**Mean nearest-neighbour distance and density across crystals of three elements**

For 13 crystals of three elements we calculated the mean nearest-neighbour distance and density with r2SCAN in VASP 6.6.1, and the results are gathered in the table below. Note on the columns: the mean atomic mass follows from the formula alone and does not depend on the calculations.

\begin{tabular}{lrrrr}
\hline
crystal & structure & mean nearest-neighbour distance (Å) & mean atomic mass (u) & density (g/cm³) \\
\hline
NaTiO3 & P4mm & 1.960 & 23.8 & 3.029 \\
Si2Ge3Sn & P3m1 & 2.433 & 65.5 & 4.596 \\
Mg2ZnO3 & I4/mmm & 2.101 & 27.0 & 4.756 \\
In2BAs3 & P3m1 & 2.367 & 77.5 & 5.460 \\
CoRuSi4 & R-3m & 2.304 & 45.4 & 5.517 \\
Cd3PbTe4 & R3m & 2.875 & 131.9 & 5.754 \\
GeSn2Se3 & P-3m1 & 2.918 & 91.2 & 5.969 \\
TlCdI3 & Cmcm & 3.101 & 139.5 & 6.174 \\
CdSnSe2 & P4/mmm & 2.921 & 97.3 & 6.478 \\
Zr3HfSe8 & R-3m & 2.675 & 90.3 & 6.687 \\
Hg5Se2S3 & I-4m2 & 2.607 & 125.7 & 7.580 \\
NbCo4Mo & F-43m & 2.469 & 70.8 & 9.744 \\
Ta2WMo3 & Amm2 & 2.723 & 138.9 & 14.045 \\
\hline
\end{tabular}

On the whole, the mean atomic mass follows the density: where the density is higher, the mean atomic mass tends to be higher too. One exception to this is NbCo4Mo, which has a higher density than Cd3PbTe4 (9.744 g/cm³ against 5.754 g/cm³), yet its mean atomic mass of 70.8 u is lower than the 131.9 u of Cd3PbTe4.

The atoms of Cd3PbTe4 weigh more on average than those of NbCo4Mo, yet Cd3PbTe4 is less dense. This is because each atom occupies 38.1 Å³, against 12.1 Å³ in NbCo4Mo, and density is mean atomic mass over volume per atom. The same happens with Hg5Se2S3 and TlCdI3: although the density of Hg5Se2S3 is higher (7.580 g/cm³ compared with 6.174 g/cm³), the mean atomic mass of Hg5Se2S3 is lower, at 125.7 u against 139.5 u for TlCdI3. Density is the mean atomic mass divided by the volume per atom, so the lower density of TlCdI3 compared with Hg5Se2S3, despite its heavier atoms, comes down to space: 37.5 Å³ per atom for TlCdI3 against 27.5 Å³ for Hg5Se2S3. The density ranges from 3.029 g/cm³ for NaTiO3 up to 14.045 g/cm³ for Ta2WMo3.